We calculated electron affinity and ionisation energy for 20 films that contain sulfur. All values come from r2SCAN+rVV10 calculations carried out in VASP 6.6.1. The crystal structures used here had been relaxed beforehand with PBEsol.

```
crystal            crystal structure                     film  electron affinity (eV)  ionisation energy (eV)
Sc2CS(11-20)                    P3m1                    5.6 Å                    2.34                     3.6
BaSrSn2S4(010)                     –  12 Å, Sr at the surface                    2.15                     4.2
PbSnS2(100)                     C2/m                   20.6 Å                    3.70                     4.3
KBiS2(11-20)                    R-3m                    6.1 Å                    3.37                     4.3
BaCaSn2S4(010)                     –  12 Å, Ca at the surface                    2.43                     4.5
Sn2PbS3(11-20)                 P-3m1                    8.2 Å                    3.52                     4.6
Mg5TeS4(100)                   I-4m2                    4.1 Å                    2.97                     4.6
SnPbTeS(11-20)                   R3m                    8.6 Å                    3.63                     4.7
ReMoTe2S2(110)                  Imm2                   10.0 Å                    4.57                     4.8
Ge2SnSe2S(11-20)                P3m1                    7.9 Å                    3.99                     4.9
Ge3TeSeS(010)                     Cm                    4.0 Å                    3.92                     5.1
Cu2SnS3(010)                      Cc                   17.2 Å                    4.90                     5.1
In2TeS(100)                   Pmn2_1                    6.3 Å                    4.78                     5.1
Cd2SeS(110)                   P4/mmm                    8.3 Å                    5.17                     5.2
Li2Ga2S3O(11-20)                   –    8 Å, O at the surface                    3.32                     6.0
Li2Ga2TeS3(11-20)                  –   8 Å, Te at the surface                    3.97                     6.1
Zn2SeS(11-20)                    R3m                    5.8 Å                    3.56                     6.1
LiGaS2(11-20)                      –    8 Å, S at the surface                    3.80                     6.4
RbSO2F(001)                   P2_1/m                   13.6 Å                    2.09                     6.6
MgZn2S3(11-20)                   R3m                    3.8 Å                    2.94                     6.7
```

Within this set, there is no evident tendency linking ionisation energy with electron affinity. Among these crystals, MgZn2S3(11-20) has the highest ionisation energy, 6.7 eV, and Sc2CS(11-20) has the lowest, 3.6 eV. Averaged over the 3 crystals that contain gallium, the ionisation energy is 6.2 eV, while the remaining crystals average 5.0 eV.